Here we turn to 18 crystals of three elements. Their density and volume per atom, as calculated with PBE in VASP 6.6.1, are listed in the table that follows. We should add that the mean atomic mass does not come from the calculations, since it is fixed by the chemical formula alone.

| crystal | structure | density (g/cm³) | volume per atom (Å³) | mean atomic mass (u) |
|---|---|---|---|---|
| VAl3N4 | Pm-3m | 4.55 | 8.6 | 23 |
| GaAlN2 | Pmmn | 5.70 | 9.1 | 31 |
| LiTbH4 | P6/mmm | 4.79 | 9.8 | 28 |
| CrSiB3 | P-6m2 | 3.55 | 10.5 | 23 |
| Si2GeC3 | P6_3mc | 4.13 | 11.1 | 27 |
| HfSnO4 | P-4m2 | 8.60 | 11.6 | 60 |
| B4SbP3 | Pmm2 | 4.06 | 13.2 | 32 |
| HfSi3O2 | P-1 | 5.75 | 14.2 | 49 |
| SrRhN2 | P4/mmm | 6.17 | 14.7 | 55 |
| Al3BN2 | P4mm | 2.05 | 16.2 | 20 |
| ZnBe5Se6 | P3m1 | 4.39 | 18.4 | 49 |
| Zr2BeMo3 | P-6m2 | 5.92 | 22.4 | 80 |
| Mg3TeSe2 | P-3m1 | 4.38 | 22.7 | 60 |
| Mg3CdSe4 | P2_1 | 3.77 | 27.6 | 63 |
| Nd2Y2Cl | P-3m1 | 5.34 | 31.2 | 100 |
| TiGa3Se2 | P6/mmm | 3.42 | 33.5 | 69 |
| Cd3Hg2Te5 | I-4m2 | 6.26 | 36.5 | 138 |
| Hg2ICl | P4/mmm | 6.39 | 36.6 | 141 |

In the table, Hg2ICl has the largest volume per atom and VAl3N4 the smallest, with values of 36.6 Å³ and 8.6 Å³ respectively. We can see a general tendency here: where the mean atomic mass is higher, the volume per atom is mostly larger as well.

GaAlN2 is one case that doesn't fit. Its mean atomic mass of 31 u is higher than the 20 u of Al3BN2. Its volume per atom of 9.1 Å³ is smaller than the 16.2 Å³ of Al3BN2. Averaging over the 3 crystals that contain aluminium, we obtain a volume per atom of 11.3 Å³, whereas the rest of the table gives 20.9 Å³. Calculations with PBE usually give slightly too large volumes and hence slightly too low densities.